## Calculated Poisson's ratio, shear modulus, elastic constant C12 and elastic constant C11 of crystals of space group R3m that contain phosphorus

Calculations with SevenNet-0 in SevenNet gave the Poisson's ratio, shear modulus, elastic constant C12 and elastic constant C11 of 16 crystals of space group R3m that contain phosphorus. The table shows the results.

| crystal | Poisson's ratio | shear modulus (GPa) | C12 (GPa) | C11 (GPa) |
|---|---|---|---|---|
| Ga6BiPO14 | 0.34 | 41 | 105 | 179 |
| Hf2PC | 0.41 | 23 | 94 | 156 |
| GaB4AsP4 | 0.33 | 49 | 88 | 192 |
| GaAlP2 | 0.33 | 29 | 59 | 121 |
| Al5As3P2 | 0.30 | 36 | 54 | 131 |
| Al5SbP2N2 | 0.36 | 25 | 53 | 98 |
| Al5SbAs2P2 | 0.31 | 31 | 49 | 117 |
| Al4SbAs2P | 0.32 | 26 | 46 | 107 |
| Ga7Sb2P5 | 0.33 | 23 | 44 | 93 |
| Al2In3As4P | 0.33 | 19 | 42 | 86 |
| Ga5SbAs2P2 | 0.31 | 25 | 41 | 92 |
| GaIn6P7 | 0.28 | 29 | 38 | 97 |
| GaIn4AsP4 | 0.30 | 24 | 38 | 90 |
| Ga3InSb2P2 | 0.32 | 19 | 35 | 76 |
| In5SbAs2P2 | 0.33 | 16 | 31 | 64 |
| In4Sb2AsP | 0.36 | 12 | 30 | 55 |

In this table, the shear modulus of GaB4AsP4 is the highest, at 49 GPa. That of In4Sb2AsP is the lowest, at 12 GPa. The elastic constant C11 tends to follow the shear modulus. When the shear modulus is higher, the elastic constant C11 is mostly higher. GaIn6P7 and Hf2PC go against this trend. GaIn6P7 has the higher shear modulus of the two, 29 GPa against 23 GPa. Yet its elastic constant C11 is lower: 97 GPa against 156 GPa. The series Al5SbAs2P2 31 GPa, Ga5SbAs2P2 25 GPa, In5SbAs2P2 16 GPa changes one element down a group. Its shear modulus goes down at each step.